Maximum gap near the Fermi level, change in volume per atom and distance to the site's neighbours across point defects in crystals that contain aluminium

Let me start with what is in the table: 12 point defects in crystals that contain aluminium and their maximum gap near the Fermi level, change in volume per atom and distance to the site's neighbours, each value from a VASP calculation with PBEsol.

| crystal | crystal structure | defect | max. gap near the Fermi level (eV) | change in volume (%) | mean distance to neighbours (Å) |
|---|---|---|---|---|---|
| AlB2Sb2As | P3m1 | Bi-doped, cell of 24 atoms | 0.47 | 1.000 | 2.370 |
| Al2Se3 | Cc | As-doped, cell of 30 atoms | 0.85 | -0.203 | 2.402 |
| GaAlP2 | P3m1 | N-doped, cell of 36 atoms | 0.92 | -3.050 | 2.037 |
| Al3As2P | P3m1 | Ge-doped, cell of 24 atoms | 0.99 | 1.401 | 2.465 |
| Al2Ga2As3P | Pm | Zn-doped, cell of 32 atoms | 1.10 | -0.301 | 2.408 |
| Al4As3P | Amm2 | Sb-doped, cell of 32 atoms | 1.10 | 1.596 | 2.598 |
| Al2GaAs3 | Imm2 | 10% Si | 1.19 | -0.335 | 2.402 |
| Al3InO6 | R3 | Er-doped, cell of 40 atoms | 2.03 | 0.370 | 2.244 |
| K2Al2Sb2O7 | P-3m1 | Sn-doped, cell of 26 atoms | 2.31 | 1.061 | 1.966 |
| AlGa2N3 | I-4m2 | Mg-doped, cell of 30 atoms | 2.38 | 1.439 | 2.050 |
| MgAl2O4 | Imma | 6.25% F | 4.05 | 2.956 | 2.116 |
| Rb2KAlF6 | Fm-3m | Na-doped, cell of 40 atoms | 6.64 | -2.752 | 2.418 |

If we look down the change in volume per atom column, MgAl2O4 with 6.25% F has the largest change in volume per atom, 2.956 %, while N-doped GaAlP2 has the smallest change in volume per atom, -3.050 %. As for change in volume per atom and maximum gap near the Fermi level, I can't see a clear link between them in these numbers.